**Calculated formation energy and density of states near the Fermi level of crystals that contain tantalum**

This table contains formation energy and density of states near the Fermi level of 10 crystals that contain tantalum. The values come from rVV10 calculations run in Quantum ESPRESSO 7.5.

| crystal | structure | formation energy (eV/atom) | DOS within 0.2 eV of the Fermi level (states/eV per atom) |
|---|---|---|---|
| TaC | P3m1 | 0.559 | 0.68 |
| TaW7 | Im-3m | -0.052 | 0.42 |
| Ta3Al | Pm-3n | -0.100 | 1.36 |
| Ta2GaC | P6_3/mmc | -0.471 | 0.40 |
| Ta2WN3 | P-6 | -0.773 | 0.41 |
| Ta2MoN3 | P-6 | -0.841 | 0.45 |
| TaWMoS6 | P3m1 | -1.002 | 0.28 |
| TaVN2 | P-6m2 | -1.155 | 0.08 |
| TaS2 | P6_3/mmc | -1.162 | 0.83 |
| TaNbS4 | P-6m2 | -1.170 | 0.86 |

Within this set, density of states near the Fermi level does not follow formation energy in any clear way.